This table collects calculated maximum zone-centre phonon frequency without LO shift, volume per atom and density for 6 crystals of the CsCl type that contain titanium. The method throughout is EAM, and the program is LAMMPS 22 Jul 2025.

| crystal | max. phonon at Γ, no LO shift (cm⁻¹) | volume per atom (Å³) | density (g/cm³) |
|---|---|---|---|
| TiPt | 203.93 | 16.7 | 12.1 |
| TiW | 251.41 | 16.6 | 11.6 |
| TiMo | 247.08 | 16.4 | 7.3 |
| TiCu | 253.44 | 14.7 | 6.3 |
| TiNi | 266.70 | 14.2 | 6.3 |
| ZrTi | 228.35 | 20.2 | 5.7 |

- Of the crystals listed, ZrTi has the largest volume per atom, at 20.2 Å³, and TiNi has the smallest volume per atom, at 14.2 Å³.
- Broadly, the volume per atom moves against the maximum zone-centre phonon frequency without LO shift: a higher maximum zone-centre phonon frequency without LO shift mostly goes with a smaller volume per atom.
- One exception is TiW. Its maximum zone-centre phonon frequency without LO shift is higher than that of TiMo (251.41 cm⁻¹ against 247.08 cm⁻¹), yet its volume per atom is larger (16.6 Å³ against 16.4 Å³).